The table lists the band gap and mean nearest-neighbour distance of 7 crystals that contain fluorine, calculated with r2SCAN in the unnamed code. The column for mean atomic mass is taken from the formula of each crystal rather than calculated.

| crystal | structure | band gap (eV) | mean atomic mass (u) | mean nearest-neighbour distance (Å) |
|---|---|---|---|---|
| ZnSnF6 | R-3 | 4.646 | 37 | 1.9801 |
| RbAsF6 | R-3 | 6.646 | 34 | 1.8934 |
| Cs2InTlF6 | Fm-3m | 4.603 | 70 | 2.3921 |
| Li2Nb2N3F3 | C2 | 1.833 | 30 | 1.8909 |
| RbBiF4 | R-3m | 5.231 | 62 | 2.3981 |
| Cd3Br4F2 | I4/mmm | 2.553 | 77 | 2.4245 |
| CaHfF6 | Fm-3m | 8.252 | 42 | 2.0331 |

Crystals with a larger mean nearest-neighbour distance mostly have a higher mean atomic mass as well. RbBiF4 goes against this tendency. Its mean nearest-neighbour distance is larger than that of Cs2InTlF6 (2.3981 Å against 2.3921 Å), yet its mean atomic mass is lower (62 u against 70 u). The largest mean nearest-neighbour distance in the table belongs to Cd3Br4F2 (2.4245 Å), the smallest to Li2Nb2N3F3 (1.8909 Å).